Elastic constant C12 and Debye temperature of crystals of space group Pm-3m

For 6 crystals of space group Pm-3m, we compute the elastic constant C12 and Debye temperature with PBE+D3(BJ), using CP2K 2026.2, and collect the results in the table below.

| crystal | C12 (GPa) | elastic Debye temperature (K) |
|---|---|---|
| Ca3PbO | 26.20 | 356.45 |
| Sr3BiN | 18.98 | 281.36 |
| Sr3PbO | 21.10 | 270.79 |
| Sr3BiP | 6.00 | 227.23 |
| Ba3PbO | 20.13 | 212.13 |
| Sr3BiAs | 4.48 | 206.47 |

Most crystals follow one pattern here: the higher the elastic constant C12, the higher the Debye temperature. Compared with Sr3BiN, Sr3PbO goes against the trend. It has a higher elastic constant C12, 21.10 GPa instead of 18.98 GPa, and still its Debye temperature of 270.79 K is lower than the 281.36 K of Sr3BiN. The elastic constant C12 ranges from 4.48 GPa for Sr3BiAs up to 26.20 GPa for Ca3PbO.